## Films with (11-20) faces, band gap, electron affinity, surface energy and ionisation energy

Here are 10 films with (11-20) faces. Their band gap, electron affinity, surface energy and ionisation energy were calculated with PBE in VASP.

<table>
<tr><th>crystal</th><th>crystal structure</th><th>film</th><th>band gap (eV)</th><th>electron affinity (eV)</th><th>surface energy (J/m²)</th><th>ionisation energy (eV)</th></tr>
<tr><td>TiSiC2(11-20)</td><td>P6_3mc</td><td>8.1 Å</td><td>0.6</td><td>3.62</td><td>1.945</td><td>4.2</td></tr>
<tr><td>AlGa2InAs4(11-20)</td><td>R3m</td><td>8.3 Å</td><td>1.1</td><td>3.90</td><td>0.511</td><td>5.0</td></tr>
<tr><td>GaCuS2(11-20)</td><td>P3m1</td><td>7.6 Å</td><td>0.8</td><td>4.31</td><td>0.205</td><td>5.1</td></tr>
<tr><td>MgZnCdO3(11-20)</td><td>P3m1</td><td>7.9 Å</td><td>0.9</td><td>4.25</td><td>1.270</td><td>5.1</td></tr>
<tr><td>GaAs(11-20)</td><td>wurtzite</td><td>8.1 Å</td><td>1.4</td><td>3.82</td><td>0.473</td><td>5.2</td></tr>
<tr><td>Al2GaIn2P5(11-20)</td><td>R3m</td><td>8.0 Å</td><td>1.4</td><td>4.04</td><td>0.655</td><td>5.5</td></tr>
<tr><td>Al5P3N2(11-20)</td><td>R3m</td><td>3.6 Å</td><td>2.0</td><td>3.56</td><td>0.306</td><td>5.6</td></tr>
<tr><td>Cd2SeS(11-20)</td><td>P3m1</td><td>6.4 Å</td><td>1.8</td><td>4.11</td><td>0.285</td><td>5.9</td></tr>
<tr><td>Zn5Se2S3(11-20)</td><td>R3m</td><td>3.9 Å</td><td>2.8</td><td>3.26</td><td>0.250</td><td>6.0</td></tr>
<tr><td>LiAlS2(11-20)</td><td>R3m</td><td>7.6 Å</td><td>2.6</td><td>3.49</td><td>0.313</td><td>6.1</td></tr>
</table>

Crystals with a higher ionisation energy mostly have a larger band gap too. GaCuS2(11-20) and AlGa2InAs4(11-20) go against this: GaCuS2(11-20) has the higher ionisation energy (5.1 eV vs 5.0 eV), yet its band gap is smaller (0.8 eV vs 1.1 eV). At 6.1 eV, the ionisation energy of LiAlS2(11-20) is the highest here. The ionisation energy of TiSiC2(11-20), 4.2 eV, is the lowest. Mean ionisation energy: 5.8 eV for the 4 crystals that contain sulfur, 5.1 eV for the others.